Density, maximum zone-centre phonon frequency without LO shift and elastic constant C44 of crystals of two elements

We now look at 11 crystals of two elements. Their density, maximum zone-centre phonon frequency without LO shift and elastic constant C44, as given below, come from PBEsol calculations carried out in VASP.

```
crystal              density (g/cm³)  max. phonon at Γ, no LO shift (cm⁻¹)  C44 (GPa)
RbO (P6_3/mmc)                 4.106                                   807      15.83
BeTe (wurtzite)                5.135                                   510      33.31
HgP2 (P6_3/mmc)                6.741                                   532       5.89
Mn2B (I4/mcm)                  7.856                                   636     234.71
NiCu2 (fluorite)               7.866                                   270      12.89
YAg2 (I4/mmm)                  8.236                                   176      36.84
MoAs (I4_1md)                  8.919                                   294      83.41
GaCo (CsCl type)               9.329                                   245     123.26
Co2Mo (P6_3/mmc)              10.261                                   420     105.32
NbRu3 (Cu3Au type)            11.526                                   210     187.50
Au2Pb (cubic Laves)           15.887                                   185      27.03
```

- The maximum zone-centre phonon frequency without LO shift ranges from 176 cm⁻¹ for YAg2 up to 807 cm⁻¹ for RbO.
- Crystals with a higher maximum zone-centre phonon frequency without LO shift mostly have a lower density, although this is a tendency rather than a strict rule.
- Not every pair follows this. Although Co2Mo has a higher maximum zone-centre phonon frequency without LO shift than YAg2 (420 cm⁻¹ against 176 cm⁻¹), its density is higher (10.261 g/cm³ against 8.236 g/cm³).